The table lists the minimum direct gaps of 11 crystals that contain fluorine, calculated with PBEsol in Elk. The crystal structures had been relaxed beforehand with PBE. The mean atomic mass requires no calculation, since the formula alone fixes it.

```
crystal   structure  mean atomic mass (u)  minimum direct gap (eV)
SbF3      ReO3 type                  44.7                      1.6
Na2CaOF2     P4/mmm                  23.3                      2.2
InF3      ReO3 type                  43.0                      4.0
PbF2       fluorite                  81.7                      4.5
BaBrF        P4/nmm                  78.7                      4.7
BaClF        P4/nmm                  63.9                      5.3
CsF       rock salt                  76.0                      5.4
KF        rock salt                  29.0                      5.8
NaF       rock salt                  21.0                      6.0
BaF2       fluorite                  58.4                      6.6
SrF2       fluorite                  41.9                      6.8
```

SrF2 has the largest minimum direct gap in the table, at 6.8 eV, and SbF3 the smallest, at 1.6 eV. Ranked by minimum direct gap, the crystals show no orderly sequence in mean atomic mass.